**Films that contain oxygen: surface energy and band gap**

Listed here are 16 films that contain oxygen together with their surface energy and band gap. The values were computed with PBE in VASP 6.6.1.

| crystal | crystal structure | film | surface energy (J/m²) | band gap (eV) |
|---|---|---|---|---|
| ZnBe3O4(010) | Amm2 | 6.8 Å | 2.7 | 0.495 |
| MgO(110) | rock salt | 16.5 Å | 2.2 | 2.099 |
| SiGeO4(010) | Pc | 21.4 Å | 1.4 | 2.784 |
| HfGeN2O(010) | Cc | 6.2 Å | 1.3 | 1.816 |
| Sr2MgWO6(100) | I4/m | 11.3 Å | 1.2 | 2.104 |
| Li2TaNbO6(11-20) | R-3 | 7.8 Å | 1.1 | 2.733 |
| ZnGeO3(11-20) | R3c | 10.2 Å | 1.0 | 1.132 |
| Ba2PdO3(100) | Immm | 9.7 Å | 1.0 | 0.000 |
| Mg2ZnCdO4(11-20) | P3m1 | 5.1 Å | 1.0 | 1.607 |
| TiGeO4(010) | Cmmm | 16.3 Å | 0.8 | 1.044 |
| RbScO2(11-20) | P6_3/mmc | 4.9 Å | 0.8 | 1.788 |
| AlInCdO4(11-20) | R3m | 6.7 Å | 0.7 | 1.230 |
| VWO4(010) | Cmmm | 6.9 Å | 0.7 | 0.000 |
| RuBiO3(11-20) | R3c | 5.8 Å | 0.7 | 0.000 |
| KLaPdO3(100) | C2/m | 19.6 Å | 0.5 | 0.300 |
| Rb3PtO2(100) | P4_2/mnm | 13.0 Å | 0.4 | 0.000 |

Among these crystals the surface energy is highest for ZnBe3O4(010) (2.7 J/m²) and lowest for Rb3PtO2(100) (0.4 J/m²). In general, the surface energy is higher where the band gap is larger. Compared with ZnBe3O4(010), Li2TaNbO6(11-20) has a larger band gap, 2.733 eV against 0.495 eV. Its surface energy, however, is lower: 1.1 J/m² against 2.7 J/m².